For 8 point defects in crystals that contain sulfur, the maximum shift of a host atom, maximum gap near the Fermi level and defect formation energy were calculated with PBEsol in VASP. The values are collected in the following table.

```
crystal     crystal structure                                                                   defect  max. shift of a host atom (Å)  max. gap near the Fermi level (eV)  defect formation energy (eV)
NaYS2                    R-3m                                             Na vacancy, cell of 27 atoms                          0.043                                 2.2                          3.55
MgZnS2                  P-4m2     S vacancy, +1.5% biaxial strain in the (001) plane, cell of 31 atoms                          0.544                                 2.0                          3.89
MgZn3S4                  P3m1                                S vacancy (site 1 of 4), cell of 31 atoms                          0.640                                 1.7                          3.75
Zn2Cd2SeS3               P3m1                                             Se vacancy, cell of 31 atoms                          0.733                                 1.3                          3.65
Sc2AlGaS6                  R3                                S vacancy (site 2 of 2), cell of 29 atoms                          0.948                                 1.3                          2.30
MgZnCd4S6                P3m1                                        Cu interstitial, cell of 37 atoms                          0.133                                 1.0                          2.07
ZnHgS2                     Cm  Zn vacancy, +0.5% biaxial strain in the (10-10) plane, cell of 31 atoms                          0.220                                 0.6                          3.34
AgSbS2                   C2/c               Ag-on-S antisite (next to 2 Ag and 1 Sb), cell of 32 atoms                          0.762                                 0.6                          2.16
```

For most pairs of crystals, the one with the larger maximum gap near the Fermi level also has the higher defect formation energy. The Na vacancy in NaYS2 and the S vacancy in MgZn3S4 run against this tendency. The Na vacancy in NaYS2 has the larger maximum gap near the Fermi level of the two (2.2 eV and 1.7 eV), while its defect formation energy is lower (3.55 eV and 3.75 eV). Of all entries, the S vacancy in MgZnS2 shows the highest defect formation energy and the Cu interstitial in MgZnCd4S6 the lowest, with values of 3.89 eV and 2.07 eV. Defect energies here refer to neutral defects and to atoms exchanged with the pure elements.